## Table of volume per atom and band gap for crystals that contain silver

Using SIESTA at the PBEsol+D3 level, we calculated the volume per atom and band gap of 10 crystals that contain silver. The results are tabulated below. Unlike the other columns, the mean atomic mass requires no calculation, as it is fixed by the formula.

```
crystal	volume per atom (Å³)	mean atomic mass (u)	band gap (eV)
NaAg3C2O6 (P-3m1)	12.60	39	0.7
CdAg2SnS4 (I-42m)	23.38	72	0.2
GaAgTeSe (I2_12_12_1)	26.73	96	0.4
Li2CuAgS2 (P-4m2)	15.27	42	0.5
AlAgSeS (I2_12_12_1)	22.02	61	1.7
K2Ag2SiGeO6 (C2)	14.07	41	1.2
NaAgCO3 (P6_3/mmc)	11.95	32	0.9
KAgSiO3 (C2/c)	13.54	37	1.6
Cs2AgSbCl6 (Fm-3m)	28.79	71	1.1
GaAgTe2 (I-42d)	29.29	108	0.4
```

At 29.29 Å³, the volume per atom of GaAgTe2 is the largest in the set. At the other end, NaAgCO3 has a volume per atom of 11.95 Å³. The volume per atom and the mean atomic mass broadly move together: crystals with a larger volume per atom mostly show a higher mean atomic mass. Compare KAgSiO3 with NaAg3C2O6: the former has the larger volume per atom, at 13.54 Å³ against 12.60 Å³, but its mean atomic mass of 37 u is lower than the 39 u of NaAg3C2O6. Cs2AgSbCl6 and GaAgTe2 have almost the same volume per atom (28.79 Å³ and 29.29 Å³) but clearly different values of mean atomic mass (71 u and 108 u). Averaged over the 4 crystals that contain oxygen, the volume per atom is 13.04 Å³. The remaining crystals average 24.25 Å³.

The band gaps from PBEsol+D3 should be read as typically smaller than the measured ones.